**Change in volume per atom, maximum gap near the Fermi level and distance to the site's neighbours of point defects in crystals that contain gallium**

We calculated the change in volume per atom, maximum gap near the Fermi level and distance to the site's neighbours of 9 point defects in crystals that contain gallium with PBE+D3(BJ), using GPAW. The results are listed below.

\begin{tabular}{lrrrrr}
\hline
crystal & crystal structure & defect & change in volume (\%) & max. gap near the Fermi level (eV) & mean distance to neighbours (Å) \\
\hline
GaIn3Se3S & P3m1 & 8.33\% Cd & -0.659 & 0.3 & 2.598 \\
Ga4TeSe2S & R3m & Bi-doped, cell of 32 atoms & 2.277 & 0.2 & 2.670 \\
GaSBr & Pmmn & Se-doped, cell of 24 atoms & -2.078 & 0.9 & 2.496 \\
Ga4In4Se7S & P3m1 & 25\% Zn & -2.553 & 0.3 & 2.410 \\
GaP & zinc blende & As-doped, cell of 32 atoms & 0.710 & 1.6 & 2.443 \\
Ga3InSe4 & Cm & 8.33\% Si & -0.265 & 0.4 & 2.428 \\
Ga3InSe2S2 & P3m1 & Sn-doped, cell of 32 atoms & 1.817 & 0.3 & 2.618 \\
Ga4TeSe3 & P3m1 & Br-doped, cell of 48 atoms & 0.363 & 0.3 & 2.693 \\
GaCuI4 & C2/m & 25\% Si & 0.727 & 1.2 & 2.880 \\
\hline
\end{tabular}

Of all entries, Bi-doped Ga4TeSe2S has the largest change in volume per atom (2.277 %) and Ga4In4Se7S with 25% Zn the smallest change in volume per atom (-2.553 %). There is a tendency for the distance to the site's neighbours to be larger when the change in volume per atom is larger. Bi-doped Ga4TeSe2S and GaCuI4 with 25% Si go against this tendency. Bi-doped Ga4TeSe2S has the larger change in volume per atom (2.277 % against 0.727 %), yet its distance to the site's neighbours is smaller: 2.670 Å against 2.880 Å.